For each of the 9 point defects in crystals that contain mercury below, the distance to the site's neighbours and change in volume per atom were calculated with PBE+D3(BJ), using CP2K.

| crystal | crystal structure | defect | mean distance to neighbours (Å) | change in volume (%) |
|---|---|---|---|---|
| CdHg5S6 | Pm | 20% Al | 2.3374 | -2.38 |
| Hg2TeS | P3m1 | Ga-doped, cell of 36 atoms | 2.5610 | -0.66 |
| Zn2HgTe2Se | I-4m2 | Li-doped, cell of 30 atoms | 2.6386 | -2.05 |
| HgCdSe2 | P3m1 | 11.1% In | 2.6604 | 0.77 |
| Cu10Hg2Sb4S13 | I-42m | Ca-doped, cell of 29 atoms | 2.7229 | 2.14 |
| MgHgSe2 | P-4m2 | Sb-doped, cell of 32 atoms | 2.7495 | 1.29 |
| ZnCd2Hg3Se6 | Cm | 8.33% Cl | 2.9372 | 1.95 |
| ZnCd2HgTe4 | I-4 | Bi-doped, cell of 32 atoms | 3.0589 | 2.40 |
| BaHg | CsCl type | Cd-doped, cell of 32 atoms | 3.6385 | 0.23 |

In terms of change in volume per atom, Bi-doped ZnCd2HgTe4 comes top with 2.40 % and CdHg5S6 with 20% Al bottom with -2.38 %. There is a broad tendency for the change in volume per atom and the distance to the site's neighbours to rise together, with some exceptions. Ca-doped Cu10Hg2Sb4S13 and Cd-doped BaHg run against this trend. The change in volume per atom of Ca-doped Cu10Hg2Sb4S13 is larger (2.14 % versus 0.23 %), while its distance to the site's neighbours is smaller (2.7229 Å versus 3.6385 Å).